For 13 vanadium-doped crystals, we calculated the change in volume per atom and distance to the site's neighbours with PET-OMat-S, using UPET 0.3.1, and the results are collected in the table below.

| crystal | crystal structure | defect | change in volume (%) | mean distance to neighbours (Å) |
|---|---|---|---|---|
| TiAl3 | I4/mmm | V-doped, cell of 36 atoms | −0.8 | 2.8031 |
| ZnCu2SiTe4 | I-42m | V-doped, cell of 32 atoms | 0.2 | 2.5965 |
| Ge2SnO6 | C2/c | V-doped, cell of 36 atoms | −1.5 | 1.9922 |
| NbGaO4 | P2/c | V-doped, cell of 48 atoms | −1.0 | 1.9418 |
| W2MoSi6 | C222 | V-doped, cell of 36 atoms | −0.6 | 2.5921 |
| HgWTeO6 | P-42_1m | V-doped, cell of 36 atoms | 2.3 | 1.8803 |
| Al5Mo | R-3c | V-doped, cell of 48 atoms | −0.1 | 2.7787 |
| ZrTiO4 | C2/m | V-doped, cell of 36 atoms | −0.2 | 1.9563 |
| MnTe2 | Pa-3 | V-doped, cell of 24 atoms | 2.9 | 2.7111 |
| TiSiO4 | F-43m | V-doped, cell of 24 atoms | 4.0 | 1.7956 |
| TiSi2 | Fddd | V-doped, cell of 36 atoms | −0.9 | 2.6482 |
| SiC | Amm2 | V-doped, +3% biaxial strain in the (001) plane, cell of 32 atoms | 0.3 | 2.0674 |
| TiCrO4 | Cmmm | V-doped, cell of 24 atoms | −0.1 | 1.9041 |

The largest change in volume per atom in the table belongs to V-doped TiSiO4 (4.0 %), and the smallest belongs to V-doped Ge2SnO6 (−1.5 %). No clear connection between the distance to the site's neighbours and the change in volume per atom emerges from these values. Of the entries, 3 crystals contain tellurium, and their mean change in volume per atom is 1.8 %, whereas the remaining crystals average −0.1 %. The distance to the site's neighbours of V-doped HgWTeO6 (1.8803 Å) is close to that of V-doped TiCrO4 (1.9041 Å), whereas their change in volume per atom is clearly different (2.3 % and −0.1 %).